Listed below are 6 crystals of space group P2/m and their maximum zone-centre phonon frequency without LO shift and density, each computed in VASP with PBEsol.

| crystal | max. phonon at Γ, no LO shift (cm⁻¹) | density (g/cm³) |
|---|---|---|
| ScAg2SbS4 | 271.8 | 5.459 |
| AlCu | 326.2 | 5.696 |
| Mg2ZnCd3O6 | 525.8 | 6.407 |
| AlNiCu2 | 334.4 | 7.564 |
| Hf2SiGeO8 | 858.3 | 7.708 |
| Nb3W | 240.0 | 11.357 |

For the crystals listed here, the maximum zone-centre phonon frequency without LO shift and the density appear to be unrelated. It cannot be concluded from these calculations that all of the crystals can be prepared, and some of them exist only on paper.